# Comparison of crystals that contain indium by calculated minimum direct gaps

For 9 crystals that contain indium, the minimum direct gaps were calculated with WC using FLEUR, and the results are given in the table. Prior to these calculations, the structures were relaxed with r2SCAN. The mean atomic mass listed in the table is obtained from the formula alone, not from the calculations.

| crystal | minimum direct gap (eV) | mean atomic mass (u) |
|---|---|---|
| Y6ScInN8 (P2/m) | 0.4 | 50 |
| YSc2InN4 (Cmmm) | 0.7 | 44 |
| Hf2InCuO6 (R3) | 1.2 | 63 |
| Ba3In2O6 (I4/mmm) | 1.5 | 67 |
| YGa2InN4 (I-4) | 1.5 | 50 |
| YSc2InN4 (R-3m) | 1.5 | 44 |
| Al2GaInN4 (Pm) | 1.6 | 37 |
| AlGaIn2O6 (P-6m2) | 2.1 | 42 |
| Sc2AlInO6 (R3) | 3.9 | 33 |

An inverse relation between minimum direct gap and mean atomic mass is seen: the crystals with a larger minimum direct gap mostly show a lower mean atomic mass. An exception to this tendency is provided by Ba3In2O6 and YSc2InN4 (Cmmm): Ba3In2O6 has the larger minimum direct gap of the two (1.5 eV against 0.7 eV), yet its mean atomic mass (67 u) is higher than that of YSc2InN4 (Cmmm) (44 u). A mean minimum direct gap of 2.5 eV is obtained for the 3 crystals that contain aluminium, and one of 1.1 eV for the rest. The minimum direct gap is largest for Sc2AlInO6 (3.9 eV) and smallest for Y6ScInN8 (0.4 eV).